**Shear modulus, band gap and Debye temperature of crystals that contain oxygen**

The table below lists the shear modulus, band gap and Debye temperature of 9 crystals that contain oxygen, all calculated with r2SCAN in the unnamed plane-wave code.

| crystal | structure | shear modulus (GPa) | band gap (eV) | elastic Debye temperature (K) |
|---|---|---|---|---|
| Al3InO6 | R3 | 123.90 | 4.49 | 769.8 |
| AlGaCu2O4 | R-3m | 76.32 | 1.70 | 556.4 |
| Ba2AlOsO6 | Fm-3m | 101.03 | 0.60 | 512.4 |
| Sr3MgO4 | P4/mmm | 61.71 | 3.66 | 479.9 |
| NbO2 | C2/m | 59.40 | 0.00 | 479.2 |
| BaTaO3 | cubic perovskite | 98.18 | 0.00 | 461.3 |
| Sr2LiReO6 | Fm-3m | 60.29 | 2.13 | 443.2 |
| ZnO | zinc blende | 41.06 | 1.13 | 394.9 |
| ZrHf2SnO8 | Cm | 46.84 | 4.51 | 364.5 |

Compare NbO2 with Sr2LiReO6. Their shear modulus is almost identical, at 59.40 GPa and 60.29 GPa, yet the band gap is 0.00 eV for NbO2 and 2.13 eV for Sr2LiReO6. There is no clear link between the shear modulus and the band gap among these crystals.